Calculated shear modulus, maximum zone-centre phonon frequency without LO shift, elastic constant C44 and volume per atom, crystals that contain titanium

Here we collect shear modulus, maximum zone-centre phonon frequency without LO shift, elastic constant C44 and volume per atom of 10 crystals that contain titanium, each value calculated with PBEsol using VASP.

| crystal | shear modulus (GPa) | max. phonon at Γ, no LO shift (cm⁻¹) | C44 (GPa) | volume per atom (Å³) |
|---|---|---|---|---|
| TiPtRuSi2 (I-4m2) | 70 | 584.80 | 39 | 14.932 |
| NaTiS2 (R-3m) | 42 | 396.84 | 41 | 17.480 |
| Ti3InN (Pm-3m) | 34 | 597.99 | 50 | 14.301 |
| TiNi (CsCl type) | 30 | 213.50 | 52 | 13.103 |
| TiAlAu2 (Heusler) | 30 | 225.52 | 69 | 16.187 |
| Ca2TiSnO6 (P4/mmm) | 95 | 844.54 | 81 | 12.249 |
| Ti4PdPt3Ge4 (P-43m) | 62 | 289.66 | 83 | 17.204 |
| Ti2N (P-31m) | 105 | 604.68 | 85 | 11.925 |
| TiV2N3 (I4/mmm) | 168 | 632.24 | 118 | 8.761 |
| TiTaRe2 (P4mm) | 112 | 308.07 | 122 | 15.383 |

- For the maximum zone-centre phonon frequency without LO shift, Ca2TiSnO6 leads the table with 844.54 cm⁻¹, and TiNi comes last with 213.50 cm⁻¹.
- We see a general tendency for a higher maximum zone-centre phonon frequency without LO shift to go with a higher shear modulus.
- Compare Ti3InN with TiTaRe2: the maximum zone-centre phonon frequency without LO shift of Ti3InN is higher (597.99 cm⁻¹ against 308.07 cm⁻¹), and still its shear modulus is lower, at 34 GPa against 112 GPa.
- Among these crystals, 3 contain nitrogen. Their maximum zone-centre phonon frequency without LO shift averages 611.64 cm⁻¹, while the rest average 408.99 cm⁻¹.
- A close match in maximum zone-centre phonon frequency without LO shift (597.99 cm⁻¹ for Ti3InN, 604.68 cm⁻¹ for Ti2N) goes with a clear difference in shear modulus (34 GPa against 105 GPa).